The table below lists the electron affinity and ionisation energy of 8 single layers that contain sulfur. All values were calculated with r2SCAN in VASP 6.6.1. The crystal structures used here had been relaxed beforehand with a different method, PBE.

```
crystal    electron affinity (eV)  ionisation energy (eV)
HfSnS4                      6.291                   6.943
Ti2SeS3                     5.863                   6.628
Sn2Se3S                     5.282                   6.365
Sc2Ge2S5                    4.995                   6.235
CoSBr                       5.881                   6.080
Hf3TeSeS4                   4.945                   6.060
As2Se2S                     3.681                   5.855
In2SeS                      3.695                   5.834
```

When the crystals are compared in pairs, the one with the larger electron affinity usually also has the higher ionisation energy. Not all crystals follow the trend, as CoSBr and Sn2Se3S show. The electron affinity is larger for CoSBr (5.881 eV versus 5.282 eV), but the ionisation energy of CoSBr, 6.080 eV, is lower than that of Sn2Se3S, 6.365 eV. The table can be split into the 5 crystals that contain selenium and the rest. The mean electron affinity is 4.693 eV for the first group and 5.722 eV for the second.